Comparing Debye temperature, minimum optical phonon frequency and Young's modulus across crystals that contain tantalum

Here we have calculated the Debye temperature, minimum optical phonon frequency and Young's modulus for 20 crystals that contain tantalum, using MACE-MPA-0 as the method and MACE 0.3.16 as the program, and collected the results in a table.

```
crystal,structure,elastic Debye temperature (K),min. optical phonon at Γ (cm⁻¹),Young's modulus (GPa)
Ta2NbCN2,Amm2,414,111,250.7
Ta3Nb3P4C2,P-3m1,368,32,179.0
TaSi2C3,P3m1,509,52,203.2
HfTa3C2,P6_3/mmc,279,19,162.2
Ta2CuAgO6,R32,425,52,196.2
Sr2LaTaAs4,C2/m,261,24,86.5
TaNb3C4,P-6m2,438,100,209.7
TaW2N3,Cm,483,113,418.9
Ta2Co5Ir,Amm2,393,84,277.3
TaNb2C3,Immm,654,118,490.2
TaAlCo,Cmmm,305,85,137.9
HfTa2N3,P-3m1,316,53,178.2
TaNbO4,Pmn2_1,435,67,185.8
LaYTa2O8,C2,403,97,160.0
Ta4Ru2N3,C2/m,362,67,240.1
TiTaCo5Ru,Pmm2,425,99,239.7
TaPtSi,half-Heusler,157,151,53.5
LuTaO4,I-4m2,339,60,133.2
TaNbN,Cm,407,108,264.4
Ta2NbN3,R32,555,150,452.7
```

- There is a clear trend between the Young's modulus and the Debye temperature. On the whole, the crystals with a higher Young's modulus also show a higher Debye temperature.
- An exception can be found in Ta2Co5Ir and TaSi2C3. With 277.3 GPa, Ta2Co5Ir has a higher Young's modulus than TaSi2C3 with 203.2 GPa, yet its Debye temperature (393 K) is lower than the Debye temperature of TaSi2C3 (509 K).
- A second exception comes from Ta4Ru2N3 and TaNbO4. Of the two, Ta4Ru2N3 has the higher Young's modulus, 240.1 GPa against 185.8 GPa, yet its Debye temperature of 362 K is lower than the 435 K of TaNbO4.
- If we separate the crystals that contain niobium from the others, we find a mean Debye temperature of 467 K for these 7 and 358 K for the remaining ones.